The table lists lattice parameter a and density for 7 crystals of the NiAs type that contain nitrogen. All values were calculated with LAK in VASP.

| crystal | a (Å) | density (g/cm³) |
|---|---|---|
| GaN | 2.9900 | 7.10 |
| NbN | 2.9915 | 8.11 |
| TaN | 2.9689 | 14.85 |
| ScN | 3.1678 | 4.07 |
| InN | 3.2971 | 7.99 |
| MoN | 2.8821 | 8.86 |
| VN | 2.7801 | 6.19 |

Knowing the density of a crystal here says little about its lattice parameter a. At 3.2971 Å, the lattice parameter a of InN is the largest here. The lattice parameter a of VN, 2.7801 Å, is the smallest.